We calculated the change in volume per atom and distance to the site's neighbours of 10 point defects in crystals that contain lithium with r2SCAN in VASP 6.6.1. The table collects the results.

```
crystal   crystal structure                      defect  change in volume (%)  mean distance to neighbours (Å)
LiC6                 P6/mmm                     2.78% B                  1.54                            1.486
Li3TlTe3              Pm-3m  Cd-doped, cell of 28 atoms                 -1.49                            2.933
Li2Sn5               P4/mbm                       5% Bi                  1.12                            3.111
LiZn3              P6_3/mmc  Cu-doped, cell of 24 atoms                 -0.97                            2.675
LiAg3              P6_3/mmc                      25% Cu                 -1.08                            2.836
LiSb                 P4/mmm  Au-doped, cell of 32 atoms                  0.42                            3.091
Li2Se3C            P6_3/mcm                     16.7% B                  0.71                            1.952
LiNbO3                  R3c                      25% Ru                  0.78                            2.116
LiGa2Ni             Heusler  Cu-doped, cell of 32 atoms                  0.96                            2.585
LiInSe2            I4_1/amd  Sb-doped, cell of 32 atoms                  1.66                            2.971
```

The distance to the site's neighbours ranges from 1.486 Å for LiC6 with 2.78% B to 3.111 Å for Li2Sn5 with 5% Bi. Across the table, the change in volume per atom gives no clear indication of the distance to the site's neighbours.